## Table of band gap, mean nearest-neighbour distance and electron affinity for films that contain aluminium

The table lists the band gap, mean nearest-neighbour distance and electron affinity of 10 films that contain aluminium, as calculated with PBEsol in GPAW.

```
crystal           crystal structure    film  band gap (eV)  mean nearest-neighbour distance (Å)  electron affinity (eV)
Al2BiAs(11-20)                 P3m1   4.2 Å            1.5                                2.489                    3.69
AlInAs2(11-20)                 P3m1   4.1 Å            1.9                                2.458                    3.70
AlAs(110)               zinc blende  14.2 Å            0.7                                2.447                    4.61
AlGa4As5(010)                    Cm   4.0 Å            1.6                                2.408                    3.74
Al3As2P(010)                   Imm2  11.9 Å            1.0                                2.394                    4.45
Al2InP3(010)                   Imm2   5.9 Å            0.3                                2.379                    5.22
LiAlS2(11-20)                   R3m   9.4 Å            2.0                                2.228                    3.96
AlBBiAs(11-20)                  R3m   7.9 Å            0.4                                2.214                    4.26
Al6SeC3S2(10-10)               P31m   5.2 Å            0.8                                2.006                    3.75
YAl2N3(110)                  Cmc2_1  15.0 Å            2.2                                1.932                    1.62
```

The band gap is largest for YAl2N3(110), at 2.2 eV, and smallest for Al2InP3(010), at 0.3 eV. As a general tendency, the band gap is smaller where the electron affinity is larger. One exception concerns LiAlS2(11-20) and Al2BiAs(11-20). The electron affinity is larger for LiAlS2(11-20) (3.96 eV) than for Al2BiAs(11-20) (3.69 eV), while the band gap of LiAlS2(11-20), at 2.0 eV, is larger than that of Al2BiAs(11-20), at 1.5 eV. For AlGa4As5(010) and Al6SeC3S2(10-10), the electron affinity is nearly equal (3.74 eV and 3.75 eV), while the band gap differs markedly (1.6 eV and 0.8 eV).